## A table of calculated mean nearest-neighbour distance and density for crystals with the bcc structure

We calculated the mean nearest-neighbour distance and density of 15 crystals with the bcc structure with PET-MAD-S 1.6, using UPET, and collected the results in the table below.

| crystal | mean nearest-neighbour distance (Å) | density (g/cm³) |
|---|---|---|
| Pt | 2.73 | 20.612 |
| Sc | 3.20 | 2.966 |
| K | 4.61 | 0.861 |
| Al | 2.76 | 2.759 |
| Hf | 3.06 | 13.434 |
| Ni | 2.38 | 9.354 |
| Zr | 3.11 | 6.535 |
| Ag | 2.84 | 10.205 |
| Re | 2.68 | 20.885 |
| Cu | 2.46 | 9.199 |
| Pd | 2.69 | 11.742 |
| Cd | 3.05 | 8.547 |
| Ba | 4.34 | 3.621 |
| Sb | 3.27 | 7.536 |
| Rb | 4.96 | 1.515 |

The largest mean nearest-neighbour distance in the table was found for Rb, at 4.96 Å, and the smallest for Ni, at 2.38 Å. Across the table, the mean nearest-neighbour distance mostly decreased where the density increased. One deviation concerned Pt and Ni. Although Pt had the higher density, with 20.612 g/cm³ against 9.354 g/cm³, its mean nearest-neighbour distance (2.73 Å) was larger than that of Ni (2.38 Å).